### Mean nearest-neighbour distance, elastic constant C33 and bulk modulus for a set of crystals that contain palladium

For 8 crystals that contain palladium we tabulate the mean nearest-neighbour distance, elastic constant C33 and bulk modulus. These are computed results, obtained with PET-OMat-S using UPET 0.3.1.

```json
[
  {"crystal": "PdAs2O6 (P-31m)", "mean nearest-neighbour distance (Å)": 1.9141, "C33 (GPa)": 161, "bulk modulus (GPa)": 133.74},
  {"crystal": "CoPdRuSi6 (I4mm)", "mean nearest-neighbour distance (Å)": 2.3761, "C33 (GPa)": 175, "bulk modulus (GPa)": 143.78},
  {"crystal": "Ni2PdRuSi8 (P4/mmm)", "mean nearest-neighbour distance (Å)": 2.3802, "C33 (GPa)": 176, "bulk modulus (GPa)": 147.46},
  {"crystal": "CoPdGe (P4/nmm)", "mean nearest-neighbour distance (Å)": 2.3968, "C33 (GPa)": 262, "bulk modulus (GPa)": 157.00},
  {"crystal": "Ni3Pd (P-6m2)", "mean nearest-neighbour distance (Å)": 2.4960, "C33 (GPa)": 311, "bulk modulus (GPa)": 188.64},
  {"crystal": "Ni2Pd (P-3m1)", "mean nearest-neighbour distance (Å)": 2.5059, "C33 (GPa)": 333, "bulk modulus (GPa)": 186.80},
  {"crystal": "NiPd (I4_1/amd)", "mean nearest-neighbour distance (Å)": 2.6270, "C33 (GPa)": 238, "bulk modulus (GPa)": 175.69},
  {"crystal": "Pd2Ir7 (P-31m)", "mean nearest-neighbour distance (Å)": 2.7085, "C33 (GPa)": 524, "bulk modulus (GPa)": 286.48}
]
```

There is a tendency, rather than a strict rule, for a higher bulk modulus to accompany a higher elastic constant C33. One case running against this is Ni3Pd, whose bulk modulus (188.64 GPa) exceeds that of Ni2Pd (186.80 GPa) while its elastic constant C33 (311 GPa) is lower than that of Ni2Pd (333 GPa). The highest bulk modulus in the table belongs to Pd2Ir7, at 286.48 GPa, and the lowest to PdAs2O6, at 133.74 GPa.